Table of maximum zone-centre phonon frequency without LO shift, elastic constant C12 and volume per atom for crystals that contain ruthenium

In this experiment the maximum zone-centre phonon frequency without LO shift, elastic constant C12 and volume per atom of 15 crystals that contain ruthenium were computed with PBEsol, and the unnamed code was used for all runs. The table collects the results.

| crystal | structure | max. phonon at Γ, no LO shift (cm⁻¹) | C12 (GPa) | volume per atom (Å³) |
|---|---|---|---|---|
| La2TiRuO6 | P4/mmm | 780.10 | 115.82 | 12.02 |
| Al6Ni3PtRu2 | P4/mmm | 400.24 | 148.24 | 12.70 |
| Al2NiRu | P4/mmm | 385.73 | 141.18 | 12.52 |
| Ti2Al5Ru | P4/mmm | 352.48 | 111.26 | 15.11 |
| AlRu3Mo2 | P4/mmm | 338.18 | 134.08 | 13.98 |
| AlRhRuW | P4mm | 334.89 | 111.19 | 13.83 |
| AlNiRuMo | P4mm | 325.62 | 129.03 | 13.06 |
| AlRu2W | Heusler | 314.49 | 267.61 | 13.97 |
| TiTaRuW | F-43m | 289.90 | 177.79 | 15.28 |
| NiPd2RuGe2 | P-4m2 | 285.52 | 168.57 | 14.12 |
| CuRu5 | P-6m2 | 273.90 | 190.85 | 13.14 |
| Pt3Ru2 | R-3m | 270.26 | 217.58 | 14.37 |
| TiGaRu2 | P4/mmm | 270.02 | 179.04 | 13.65 |
| Ir3Ru3W2 | P-6m2 | 249.48 | 212.85 | 14.05 |
| Ta2AgRu | I4/mmm | 210.34 | 256.48 | 16.00 |

- Of all crystals in the table, AlRu2W has the highest elastic constant C12, at 267.61 GPa, and AlRhRuW the lowest, at 111.19 GPa.
- In most pairs of crystals, the one with the higher elastic constant C12 has the lower maximum zone-centre phonon frequency without LO shift.
- The tendency does not hold for AlRu2W compared with TiGaRu2. With 267.61 GPa its elastic constant C12 is higher than the 179.04 GPa of TiGaRu2, while its maximum zone-centre phonon frequency without LO shift of 314.49 cm⁻¹ is higher than 270.02 cm⁻¹.